### Calculated values of minimum direct gaps across crystals that contain phosphorus

Using PW91 as implemented in FLEUR, we computed the minimum direct gaps of 8 crystals that contain phosphorus. The table below summarizes these values. The calculations start from structures that had already been relaxed with LDA. Unlike the other columns, the mean atomic mass comes from the formula rather than from the calculations.

```
crystal    structure  minimum direct gap (eV)  mean atomic mass (u)
AlP      zinc blende                      3.4                    29
Al3AsP2         P3m1                      2.5                    36
Al2AsP         P-4m2                      1.4                    40
Ga3AsP2         P3m1                      1.4                    58
Ga2AsP         P-4m2                      1.3                    61
GaInP2         P-4m2                      1.1                    62
In3AsP2         P3m1                      0.3                    80
In2AsP         P-4m2                      0.3                    84
```

Crystals with a larger minimum direct gap tend to have a lower mean atomic mass. The mean minimum direct gap is 2.4 eV among the 3 crystals that contain aluminium and 0.9 eV among the rest.